# Lattice parameter a and density of crystals of space group Fm-3m that contain tellurium

For 11 crystals of space group Fm-3m that contain tellurium, the lattice parameter a and density given below were calculated with PBE, using VASP.

```
crystal  a (Å)  density (g/cm³)
WTe3      7.16             10.3
Bi6Te     9.84              9.6
TlTe3     7.81              8.2
Te7Se     9.55              7.4
CdTe3     9.69              7.2
SiTe7     9.57              7.0
Tl2B6Te   8.32              6.9
SiTe3     7.46              6.6
BeTe3     7.33              6.6
SiTe2S6   8.86              4.6
CdTeF6    8.69              3.6
```

The lattice parameter a is largest for Bi6Te, at 9.84 Å, and smallest for WTe3, at 7.16 Å. The lattice parameter a does not vary in any consistent way with the density among these crystals.